## Films with (010) faces compared by ionisation energy, minimum direct gap and surface energy

The table lists ionisation energy, minimum direct gap and surface energy for 17 films with (010) faces, all calculated at the r2SCAN level with VASP 6.6.1.

| crystal | crystal structure | film | ionisation energy (eV) | minimum direct gap (eV) | surface energy (J/m²) |
|---|---|---|---|---|---|
| Sc4AlN5(010) | Immm | 6.6 Å | 3.800 | 0.858 | 1.270 |
| NaCdSb(010) | Pnma | 9.4 Å | 3.930 | 0.712 | 0.423 |
| SrSnS2(010) | P2_1/c | 5.8 Å | 4.028 | 2.146 | 0.284 |
| ScInN2(010) | Pmmn | 6.9 Å | 4.218 | 2.142 | 1.113 |
| ScAlN2(010) | Pna2_1 | 13.7 Å | 4.769 | 3.055 | 1.906 |
| In3SbAsP(010) | Cm | 4.4 Å | 5.295 | 1.868 | 0.443 |
| GaIn2AsP2(010) | Cc | 12.3 Å | 5.381 | 1.453 | 0.687 |
| AlBN2(010) | Pmc2_1 | 10.1 Å | 5.407 | 2.614 | 3.064 |
| ZnCdTe2(010) | Cm | 6.6 Å | 5.478 | 2.051 | 0.302 |
| Al3AsP2(010) | Imm2 | 5.9 Å | 5.528 | 0.869 | 1.089 |
| Al3InN4(010) | Cm | 8.0 Å | 5.539 | 1.975 | 2.000 |
| CaC2(010) | C2/c | 8.2 Å | 5.561 | 2.470 | 0.947 |
| AlGaIn2P4(010) | Cm | 10.0 Å | 5.598 | 1.729 | 0.817 |
| Au2O3(010) | Fdd2 | 6.4 Å | 6.703 | 0.381 | 1.406 |
| NaNO2(010) | Imm2 | 5.4 Å | 6.705 | 2.923 | 0.422 |
| NbVO5(010) | Cm | 9.3 Å | 6.964 | 2.061 | 0.714 |
| TiGeO4(010) | Cmmm | 6.5 Å | 8.218 | 2.213 | 0.885 |

The ionisation energy ranges from 3.800 eV for Sc4AlN5(010) to 8.218 eV for TiGeO4(010). Here the minimum direct gap gives no useful hint about the ionisation energy. Mean ionisation energy: 7.147 eV for the 4 crystals that contain oxygen, 4.964 eV for all others.